Listed below are 11 point defects in crystals that contain vanadium, each with its outward shift of the neighbours and maximum atomic spin moment, all calculated with r2SCAN as implemented in the unnamed code.

| crystal | crystal structure | defect | mean outward shift of neighbours (Å) | max. spin moment of an atom (μB) |
|---|---|---|---|---|
| CsVBr3 | P6_3/mmc | V vacancy, cell of 29 atoms | 0.27 | 2.42 |
| Mg2VO3 | Immm | V vacancy, cell of 47 atoms | 0.11 | 2.29 |
| ZrVF6 | Fm-3m | Zr-on-V antisite, cell of 32 atoms | 0.02 | 2.19 |
| HfVO4 | P2_1 | O vacancy (site 1 of 4), cell of 23 atoms | 0.12 | 1.44 |
| NbVO4 | I4_1md | V-on-Nb antisite, cell of 36 atoms | −0.01 | 1.43 |
| NbV3O8 | Cmmm | O vacancy (site 2 of 3), cell of 23 atoms | 0.25 | 1.36 |
| VAlCo2 | Heusler | V vacancy, cell of 31 atoms | 0.07 | 1.04 |
| Hf2TiVO8 | Cm | V-on-Hf antisite (site 2 of 2), cell of 36 atoms | −0.07 | 0.80 |
| HfTi2VO8 | Pm | Hf-on-Ti antisite (site 2 of 2), cell of 24 atoms | 0.09 | 0.79 |
| Mg2V2O7 | C2/m | O vacancy (2-fold site), cell of 32 atoms | 0.43 | 0.66 |
| LuVO4 | I4_1/amd | Lu vacancy, cell of 35 atoms | 0.08 | 0.36 |

In these data, knowledge of the outward shift of the neighbours gives little indication of the maximum atomic spin moment.